**Fermi velocity, density of states near the Fermi level and density of crystals of space group P4/mmm**

The data set contains 11 crystals of space group P4/mmm. For each, the Fermi velocity, density of states near the Fermi level and density were calculated with PBEsol, using VASP 6.6.1.

```
crystal  mean Fermi velocity (×10⁵ m/s)  DOS within 0.2 eV of the Fermi level (states/eV per atom)  density (g/cm³)
CoMo3                              3.46                                                       1.18             10.1
TaCu2Rh                            2.92                                                       1.02             12.6
CrIr                               4.25                                                       0.93             15.9
NbInNi2                            3.07                                                       0.74              9.1
ZnCo2Sn                            2.71                                                       0.64              9.7
PdIrSi2                            5.00                                                       0.64             10.9
LiLaAg2                            5.37                                                       0.63              6.7
CoSi2                              3.01                                                       0.58              5.2
MnGa2Ru                            3.79                                                       0.57              9.3
ZnPbTeS                            5.63                                                       0.34              7.2
CdPbSeS                            6.72                                                       0.15              7.4
```

Within the table, the density is highest for CrIr, at 15.9 g/cm³, and lowest for CoSi2, at 5.2 g/cm³. In general, a higher density of states near the Fermi level is accompanied by a higher density, with some exceptions. The tendency does not hold for CoSi2 and CdPbSeS. Although the density of states near the Fermi level of CoSi2 is higher (0.58 states/eV per atom compared with 0.15 states/eV per atom), its density, 5.2 g/cm³, is lower than that of CdPbSeS, 7.4 g/cm³.